Table of band gap and electron affinity for sheets that contain selenium

The table below lists the band gap and electron affinity of 19 sheets that contain selenium, calculated with HSE06 in VASP. The crystal structures were relaxed beforehand with PBE+D3(BJ).

```json
[
  {"crystal": "P2Se3", "form": "single layer", "band gap (eV)": 2.7, "electron affinity (eV)": 3.32},
  {"crystal": "GaSe", "form": "turned 180°, Se over Se", "band gap (eV)": 2.6, "electron affinity (eV)": 3.54},
  {"crystal": "WSe2", "form": "3 layers", "band gap (eV)": 1.6, "electron affinity (eV)": 3.66},
  {"crystal": "GeAsSe", "form": "2 layers", "band gap (eV)": 2.4, "electron affinity (eV)": 3.70},
  {"crystal": "Al2TeSe", "form": "2 layers", "band gap (eV)": 2.1, "electron affinity (eV)": 3.71},
  {"crystal": "MoSe2", "form": "2 layers", "band gap (eV)": 1.6, "electron affinity (eV)": 3.83},
  {"crystal": "NbSe2Br2", "form": "2 layers", "band gap (eV)": 1.9, "electron affinity (eV)": 3.89},
  {"crystal": "BiSb3Te4Se2", "form": "single layer", "band gap (eV)": 1.1, "electron affinity (eV)": 4.19},
  {"crystal": "PtSe2", "form": "single layer", "band gap (eV)": 1.9, "electron affinity (eV)": 4.21},
  {"crystal": "Bi2Te2Se", "form": "turned 180°, Te over Te", "band gap (eV)": 1.1, "electron affinity (eV)": 4.39},
  {"crystal": "Bi2TeSe2", "form": "2 layers", "band gap (eV)": 0.9, "electron affinity (eV)": 4.68},
  {"crystal": "MgSbSe3", "form": "2 layers", "band gap (eV)": 1.7, "electron affinity (eV)": 4.73},
  {"crystal": "HfSe2", "form": "single layer", "band gap (eV)": 1.2, "electron affinity (eV)": 4.79},
  {"crystal": "Sb4Se3S3", "form": "single layer", "band gap (eV)": 1.1, "electron affinity (eV)": 4.81},
  {"crystal": "Sb2Se3", "form": "3 layers", "band gap (eV)": 0.3, "electron affinity (eV)": 4.88},
  {"crystal": "ZrSe2", "form": "single layer", "band gap (eV)": 1.1, "electron affinity (eV)": 4.97},
  {"crystal": "ZrHfSe4", "form": "2 layers", "band gap (eV)": 1.0, "electron affinity (eV)": 4.98},
  {"crystal": "SnSe2", "form": "single layer", "band gap (eV)": 1.4, "electron affinity (eV)": 5.08},
  {"crystal": "TiSe2", "form": "turned 180°, Se over Se", "band gap (eV)": 1.2, "electron affinity (eV)": 5.32}
]
```

As a rule, though not in every case, the band gap is smaller where the electron affinity is larger. Compare SnSe2 with Bi2TeSe2: the former has the larger electron affinity, at 5.08 eV against 4.68 eV, but its band gap of 1.4 eV is larger than the 0.9 eV of Bi2TeSe2.